The table below lists band gaps for 17 crystals that contain oxygen, calculated with B3LYP in VASP 6.6.1. All calculations use structures relaxed previously with PBEsol. The average atomic mass column is taken from the chemical formula, not computed.

```
crystal	band gap (eV)	mean atomic mass (u)
SnPbO3 (P4mm)	2.98	74.78
Ag2HIO (Pnma)	2.89	71.93
Sr2HfSnO6 (P4/m)	5.53	56.84
ZrGe2SnO6 (R3m)	4.02	45.12
ScAlGaBiO6 (R3)	4.64	44.66
TaVO5 (P2_1/m)	3.28	44.56
HfTi2O6 (C2)	5.72	41.14
ZrHfTi2O8 (Pm)	4.61	41.12
ZrHfTi2O8 (Cm)	4.54	41.12
RbTcO4 (I4_1/a)	5.24	41.08
HfTi3O8 (C2/m)	3.70	37.51
Y2ScAlO6 (R3)	6.70	34.57
TiSe2O6 (P2_1/c)	4.32	33.53
V2ZnO6 (C2/m)	3.84	29.25
LaH3O3 (P6_3)	6.19	27.13
TiO2 (P4_2/nmc)	4.23	26.62
Li12Ga4SO11 (Amm2)	3.47	20.37
```

Of all entries, Y2ScAlO6 has the largest band gap, at 6.70 eV. Ag2HIO has the smallest, at 2.89 eV. Sorted by mean atomic mass, the band gap values are scattered without a clear pattern. The mean atomic mass of LaH3O3 (27.13 u) is close to that of TiO2 (26.62 u). Their band gap values, 6.19 eV and 4.23 eV, are not.

These results don't establish that all the crystals can be made. A few exist only on paper.